**Computed mean nearest-neighbour distance and formation energy for a set of crystals that contain cobalt**

The table below collects the calculated mean nearest-neighbour distance and formation energy of 15 crystals that contain cobalt, obtained with PET-OMat-S in UPET.

| crystal | structure | mean nearest-neighbour distance (Å) | formation energy (eV/atom) |
|---|---|---|---|
| Mn2CoAuSb2 | R3m | 2.549 | −0.067 |
| Co6MoSi6 | P6/mmm | 2.358 | −0.461 |
| InTlCo2Cu2 | P-6m2 | 2.549 | 0.339 |
| TiNbCo4 | P4_122 | 2.481 | −0.233 |
| FeCoPdPt | Pmmm | 2.674 | −0.113 |
| Fe5Co3Pt2 | P4/mmm | 2.521 | −0.111 |
| TiNb5Co8Ag2 | P2/m | 2.514 | −0.039 |
| Al3Co4Ge | Pmmm | 2.455 | −0.477 |
| Al5Co3Cu4 | Cmm2 | 2.366 | −0.025 |
| Al2CoPt | P2_1 | 2.449 | −0.729 |
| Fe4Co3Ni | P4/mmm | 2.457 | −0.021 |
| MnCo | Pmmn | 2.429 | 0.051 |
| MnCoGe | P6_3/mmc | 2.425 | −0.207 |
| Al8CoCuRu2 | P4/mmm | 2.483 | −0.396 |
| AlInCoCu | P4mm | 2.562 | −0.141 |

Within this set, knowing the mean nearest-neighbour distance gives no clear indication of the formation energy. Of the crystals listed, InTlCo2Cu2 has the highest formation energy, 0.339 eV/atom, and Al2CoPt the lowest, −0.729 eV/atom. For the 5 crystals that contain aluminium, the formation energy averages −0.354 eV/atom, whereas the other crystals average −0.086 eV/atom.